revPBE calculations in FLEUR supply the maximum atomic spin moment, Fermi velocity and degree of spin polarisation near the Fermi level for the 6 crystals that contain nickel of this table. Structural relaxation preceded these calculations and used PBE. Mean atomic masses come from the chemical formulas, not from the calculations.

| crystal | structure | max. spin moment of an atom (μB) | mean Fermi velocity (×10⁵ m/s) | degree of spin polarisation (%) | mean atomic mass (u) |
|---|---|---|---|---|---|
| LiNiO2 | R-3m | 0.80 | 1.57 | 100 | 24 |
| CoNi2Pd | F-43m | 2.05 | 2.39 | 76 | 71 |
| Co2NiPt | I4/mmm | 1.87 | 3.08 | 71 | 93 |
| CoNiSi | half-Heusler | 1.26 | 1.95 | 65 | 49 |
| Co2NiIr | Pmmm | 1.63 | 2.42 | 30 | 92 |
| CoNi2Ru | F-43m | 1.90 | 1.86 | 14 | 69 |

Of the crystals listed, Co2NiPt has the highest Fermi velocity, at 3.08 ×10⁵ m/s, and LiNiO2 the lowest, at 1.57 ×10⁵ m/s. As a rule, the mean atomic mass is higher where the Fermi velocity is higher, with some exceptions. CoNiSi runs against this: its Fermi velocity is higher than that of CoNi2Ru (1.95 ×10⁵ m/s against 1.86 ×10⁵ m/s), yet its mean atomic mass is lower (49 u against 69 u).